For 11 crystals that contain oxygen, the band gaps were calculated with PBE+rVV10L+U, using VASP 6.6.1. The results are collected in the following table. All structures used here had first been relaxed with PBE. Unlike the other columns, the mean atomic mass was not calculated but taken from the chemical formula.

```
crystal,structure,band gap (eV),mean atomic mass (u)
Tl2CuPb2O6,I4/mmm,0.00,89
HfTa3O8,P4/mmm,0.00,71
TiSnPb2O6,P4/mmm,2.24,68
Ta3NbO8,P4/mmm,0.00,64
TiTa3O8,P4/mmm,0.00,60
Zn2GeSnO6,R3,1.80,42
SrTiO3,cubic perovskite,2.35,37
SrTiO3,P6_3/mmc,2.31,37
SrTiO3,I4/mcm,2.43,37
Ti2MnCdO6,R3,2.65,36
TiZn2GeO6,R3,3.12,35
```

The mean atomic mass and the band gap largely ran against each other: a higher mean atomic mass usually came with a smaller band gap. An exception was found in TiSnPb2O6 and TiTa3O8. Although the mean atomic mass was higher for TiSnPb2O6 (68 u) than for TiTa3O8 (60 u), the band gap of TiSnPb2O6 was larger: 2.24 eV against 0.00 eV.